**Computed electron affinity and ionisation energy across films that contain antimony**

The table lists the electron affinity and ionisation energy of 7 films that contain antimony, calculated with LDA in SIESTA 5.4.2. Prior to these calculations, the structures were relaxed with r2SCAN.

| crystal | crystal structure | film | electron affinity (eV) | ionisation energy (eV) |
|---|---|---|---|---|
| Ga3Sb2P(100) | Imm2 | 6.2 Å | 4.82 | 4.98 |
| Al2Ga3Sb4As(100) | Imm2 | 6.4 Å | 4.81 | 4.83 |
| GaIn2Sb3(010) | Imm2 | 20.3 Å | 4.39 | 4.50 |
| Ga2InB2Sb5(11-20) | R3m | 8.2 Å | 4.39 | 4.72 |
| CdSb(010) | Pbca | 12.4 Å | 4.15 | 4.61 |
| GaSb(10-10) | wurtzite | 7.5 Å | 4.10 | 4.68 |
| ScNiSb(110) | half-Heusler | 8.5 Å | 3.68 | 3.84 |

- The electron affinity ranges from 3.68 eV for ScNiSb(110) to 4.82 eV for Ga3Sb2P(100).
- Crystals with a larger electron affinity tend to have a higher ionisation energy.
- The tendency does not hold for GaIn2Sb3(010) and GaSb(10-10). The electron affinity of GaIn2Sb3(010) is larger, 4.39 eV against 4.10 eV, but its ionisation energy, 4.50 eV, is lower than that of GaSb(10-10), 4.68 eV.